The table lists layer spacing and energy above the bulk for 12 sheets that contain iodine. All values were calculated with MACE-MPA-0+D3(BJ) in MACE 0.3.16.

```
crystal        form  layer spacing (Å)  energy above the bulk (J/m²)
ZrTiI2N2   2 layers              9.453                           0.3
TeI        2 layers              7.769                           0.3
PbI2       3 layers              7.016                           0.2
CaMg2I6    2 layers              6.869                           0.2
Bi2I3Br3   2 layers              6.830                           0.2
BiI3       2 layers              6.802                           0.2
CdI2       2 layers              6.772                           0.2
SnPbI6     2 layers              6.659                           0.2
AgI        3 layers              6.439                           0.3
NiICl      3 layers              6.267                           0.3
HgI2       3 layers              6.141                           0.2
Ag4I2BrCl  2 layers              5.991                           0.3
```

Across this table, knowing the layer spacing of a crystal says little about its energy above the bulk. The layer spacing ranges from 5.991 Å for Ag4I2BrCl to 9.453 Å for ZrTiI2N2.